Maximum zone-centre phonon frequency without LO shift and lattice parameter c in crystals of space group P31m that contain oxygen

Listed are 11 crystals of space group P31m that contain oxygen with their maximum zone-centre phonon frequency without LO shift and lattice parameter c, as calculated with MACE-MPA-0 in MACE 0.3.16.

| crystal | max. phonon at Γ, no LO shift (cm⁻¹) | c (Å) |
|---|---|---|
| Li4CS6O | 856 | 7.244 |
| MgZn5O6 | 506 | 5.302 |
| Na2TeO | 469 | 5.240 |
| K3As5O9 | 819 | 5.803 |
| Zn5CuO6 | 493 | 5.295 |
| Na2SeO | 508 | 5.010 |
| CaZn5O6 | 523 | 5.346 |
| Na6Te5O | 487 | 6.512 |
| Na2SO | 671 | 4.913 |
| Cd5CuO6 | 441 | 5.718 |
| Zn6Te5O | 405 | 6.849 |

The table shows no clear relation between lattice parameter c and maximum zone-centre phonon frequency without LO shift. Zn6Te5O has the lowest maximum zone-centre phonon frequency without LO shift (405 cm⁻¹), and Li4CS6O the highest (856 cm⁻¹).